Results for crystals of space group Pmmm: densities of states near the Fermi level

Using FLEUR with PBEsol, we computed densities of states near the Fermi level for 20 crystals of space group Pmmm. The values follow. Relaxation of the structures was done earlier with r2SCAN. The column of mean atomic mass needs no calculation, since the formula fixes it.

```
crystal      DOS within 0.2 eV of the Fermi level (states/eV per atom)  mean atomic mass (u)
Cd2Sn2TeS3                                                        0.17                 85.75
ZrHf3N4                                                           0.31                 85.34
ZrTa3C4                                                           0.33                 85.26
Al5Cu                                                             0.35                 33.08
Hf3TiN4                                                           0.35                 79.92
Al5Ir                                                             0.37                 54.52
NiCuPd4Sn2                                                        0.40                 98.17
AlIrWMo                                                           0.48                124.75
Ti2TaVSi4                                                         0.54                 55.00
Ti2VWSi4                                                          0.55                 55.36
Mg2Co3Ni3C2                                                       0.55                 42.55
ZrTi2TaSi4                                                        0.56                 60.03
Ti2NbVSi4                                                         0.56                 43.99
ZrTi2VSi4                                                         0.59                 43.78
Ti2VMoSi4                                                         0.60                 44.37
Ti3TaSi4                                                          0.61                 54.61
Ti3TaSi2Ge2                                                       0.62                 65.75
Fe2CoNi3Pt2                                                       0.67                 92.11
Ti3VSi2Ge2                                                        0.68                 49.50
Ta3AgPtW3                                                         0.80                174.66
```

The density of states near the Fermi level spans from 0.17 states/eV per atom for Cd2Sn2TeS3 to 0.80 states/eV per atom for Ta3AgPtW3. In this set, the density of states near the Fermi level does not follow the mean atomic mass in any clear way. For the 9 entries that contain silicon, the mean density of states near the Fermi level comes to 0.59 states/eV per atom, compared with 0.43 states/eV per atom for the rest. Such calculations do not establish that each crystal can be made, and some of them exist only on paper.